### Calculated maximum atomic spin moment and band gap for crystals that contain manganese

We calculated the maximum atomic spin moment and band gap of 7 crystals that contain manganese with LDA+U. The runs were done in SIESTA. The table below collects the results.

```
crystal    structure  max. spin moment of an atom (μB)  band gap (eV)
MnPbO4          Cmmm                               3.0          0.000
TiMn2SnO6         R3                               4.5          1.802
CaMnC2O6         R-3                               4.6          3.240
ZrMn2SnO6         R3                               4.5          2.155
Ba2MnWO6       Fm-3m                               4.5          1.192
Ca3MnO4         C2/m                               4.7          2.409
V2Mn2O7         C2/m                               4.4          0.710
```

The band gap reaches its maximum of 3.240 eV for CaMnC2O6. Its minimum, 0.000 eV, belongs to MnPbO4. Crystals with a larger band gap tend to have a larger maximum atomic spin moment. The trend is not strict. CaMnC2O6 and Ca3MnO4 run against this trend. CaMnC2O6 has the larger band gap (3.240 eV against 2.409 eV). Yet its maximum atomic spin moment is smaller (4.6 μB against 4.7 μB).